# Maximum atomic spin moment, outward shift of the neighbours and maximum shift of a host atom for a set of point defects in crystals that contain magnesium

Each row gives one of 7 point defects in crystals that contain magnesium. The columns hold the maximum atomic spin moment, outward shift of the neighbours and maximum shift of a host atom, as calculated with PBEsol in GPAW 26.7.0.

| crystal | crystal structure | defect | max. spin moment of an atom (μB) | mean outward shift of neighbours (Å) | max. shift of a host atom (Å) |
|---|---|---|---|---|---|
| RbKMg2F6 | P4/mmm | F vacancy (site 1 of 3), cell of 29 atoms | 0.041 | 0.0 | 0.0 |
| MgSiAs2O8 | Amm2 | As vacancy (site 1 of 2), cell of 23 atoms | 0.602 | -0.1 | 0.7 |
| RbMgHBr2 | Pmmm | Br vacancy, cell of 29 atoms | 0.025 | -0.1 | 0.1 |
| Mg2Si | antifluorite | Si-on-Mg antisite, cell of 24 atoms | 0.000 | -0.1 | 0.1 |
| MgCdF4 | P4/mmm | Mg vacancy, cell of 23 atoms | 0.101 | 0.3 | 0.3 |
| MgTiB2O6 | R-3 | B vacancy, cell of 39 atoms | 0.359 | 0.3 | 0.3 |
| MgCuP | Pnma | Cu-on-P antisite, cell of 24 atoms | 0.000 | 0.0 | 0.2 |

Crystals with a larger maximum shift of a host atom mostly have a larger maximum atomic spin moment as well. The tendency has exceptions. The Cu-on-P antisite in MgCuP and the F vacancy in RbKMg2F6 do not fit the tendency. The maximum shift of a host atom is 0.2 Å for the Cu-on-P antisite in MgCuP and 0.0 Å for the F vacancy in RbKMg2F6. The maximum atomic spin moment is 0.000 μB for the Cu-on-P antisite in MgCuP and 0.041 μB for the F vacancy in RbKMg2F6, so the maximum atomic spin moment of the Cu-on-P antisite in MgCuP is smaller.